Calculations with PBE in VASP 6.6.1 gave the electronic permittivity, shear modulus and elastic constant C44 listed here for 14 crystals that contain antimony. Some of these crystals exist only on paper, and the calculations did not show whether all of them can be made.

| crystal | structure | electronic relative permittivity | shear modulus (GPa) | C44 (GPa) |
|---|---|---|---|---|
| Li2TaSbO6 | R3 | 4.65 | 102 | 119.0 |
| B3SbAsP | P3m1 | 10.36 | 111 | 101.0 |
| BSb | zinc blende | 11.45 | 84 | 100.2 |
| K2NbSbO6 | Fm-3m | 4.92 | 113 | 95.8 |
| Li2TaSbO6 | P4/m | 4.59 | 99 | 71.0 |
| TiCoSb | half-Heusler | 20.39 | 75 | 67.5 |
| Li3Sb | Fm-3m | 10.19 | 26 | 47.7 |
| AlBSbP | R3m | 10.64 | 58 | 46.4 |
| LiSn2SbO6 | R3 | 5.39 | 40 | 43.0 |
| KSbO3 | R-3 | 3.22 | 32 | 21.1 |
| SiSb2O7 | P6_3/m | 3.77 | 18 | 19.3 |
| Ca6SbPCl6 | P4/mmm | 4.46 | 23 | 17.8 |
| Li3Sb | P6_3/mmc | 8.30 | 24 | 15.9 |
| LiBeSb | P6_3/mmc | 14.73 | 25 | 10.7 |

No clear relation between shear modulus and electronic permittivity showed up in this table. The electronic permittivity ranged from 3.22 for KSbO3 to 20.39 for TiCoSb.